**Sulfur-doped crystals: maximum atomic spin moment and substitution energy**

For 9 sulfur-doped crystals we ran r2SCAN calculations in GPAW 26.7.0. The table shows the resulting maximum atomic spin moment and substitution energy.

| crystal | crystal structure | defect | max. spin moment of an atom (μB) | substitution energy (eV) |
|---|---|---|---|---|
| AlIn5Sb2P4 | P3m1 | S-doped, cell of 36 atoms | 0.137 | -0.65 |
| Sr3P4 | Fdd2 | S-doped, cell of 28 atoms | 0.153 | -0.19 |
| CsBa2PI2 | P-6m2 | S-doped, cell of 24 atoms | 0.204 | 0.96 |
| SrN6 | Fddd | S-doped, cell of 42 atoms | 0.167 | 1.13 |
| Sb3AsSe3 | R3m | S-doped, cell of 28 atoms | 0.120 | 1.61 |
| KFeCl4 | P2_1/c | S-doped, cell of 24 atoms | 3.853 | 2.56 |
| CdHClO | P6_3mc | S-doped, cell of 32 atoms | 0.400 | 2.95 |
| SrCl2 | fluorite | S-doped, cell of 24 atoms | 0.412 | 3.63 |
| NaCl | rock salt | S-doped, cell of 32 atoms | 0.441 | 3.75 |

On the whole, a higher substitution energy goes with a larger maximum atomic spin moment in this table. Expect some exceptions. An example that breaks the pattern: S-doped Sb3AsSe3 (substitution energy 1.61 eV, maximum atomic spin moment 0.120 μB) and S-doped Sr3P4 (substitution energy -0.19 eV, maximum atomic spin moment 0.153 μB). Although the substitution energy of S-doped Sb3AsSe3 is higher, its maximum atomic spin moment is smaller. Among these crystals, S-doped KFeCl4 has the largest maximum atomic spin moment (3.853 μB) and S-doped Sb3AsSe3 the smallest (0.120 μB).